For 9 tin vacancies, the maximum gap near the Fermi level and maximum atomic spin moment given below were obtained from r2SCAN calculations performed in VASP. Before these calculations, all structures were relaxed with PBE.

| crystal | crystal structure | defect | max. gap near the Fermi level (eV) | max. spin moment of an atom (μB) |
|---|---|---|---|---|
| SiSn3O8 | C2/m | Sn vacancy (site 2 of 2), cell of 35 atoms | 1.696 | 0.555 |
| MgCdSn2O6 | R3 | Sn vacancy (site 1 of 2), cell of 39 atoms | 1.136 | 0.572 |
| SnSiO4 | I4_1/amd | Sn vacancy, cell of 35 atoms | 1.100 | 0.462 |
| Mg2GeSnO6 | R3 | Sn vacancy, cell of 39 atoms | 2.081 | 0.587 |
| SiGeSnN4 | Pm | Sn vacancy (site 1 of 2), cell of 27 atoms | 0.535 | 0.699 |
| GeSn3O8 | Cmmm | Sn vacancy (site 1 of 2), cell of 23 atoms | 0.582 | 0.607 |
| HfSiGe2Sn4O16 | Fmmm | Sn vacancy (site 1 of 2), cell of 23 atoms | 2.096 | 0.422 |
| SnO2 | P4_2/mnm | Sn vacancy, cell of 23 atoms | 0.977 | 0.597 |
| Si3GeSn4O16 | Imm2 | Sn vacancy (site 3 of 4), cell of 23 atoms | 1.740 | 0.525 |

- The maximum atomic spin moment of the Sn vacancy in SiGeSnN4, 0.699 μB, is the largest maximum atomic spin moment in the set. At the other end lies the Sn vacancy in HfSiGe2Sn4O16, with 0.422 μB.
- Across the table, maximum atomic spin moment and maximum gap near the Fermi level tend to run in opposite directions: crystals with a larger maximum atomic spin moment mostly have a smaller maximum gap near the Fermi level.
- The Sn vacancy in Mg2GeSnO6 and the Sn vacancy in SnSiO4 run counter to this trend. The maximum atomic spin moment is 0.587 μB for the Sn vacancy in Mg2GeSnO6 and 0.462 μB for the Sn vacancy in SnSiO4, whereas the maximum gap near the Fermi level is 2.081 eV and 1.100 eV, so that the maximum gap near the Fermi level of the Sn vacancy in Mg2GeSnO6 is larger despite its larger maximum atomic spin moment.
- The Sn vacancy in Mg2GeSnO6 (0.587 μB) and the Sn vacancy in SnO2 (0.597 μB) are nearly matched in maximum atomic spin moment. Their maximum gap near the Fermi level, by contrast, is 2.081 eV and 0.977 eV, respectively.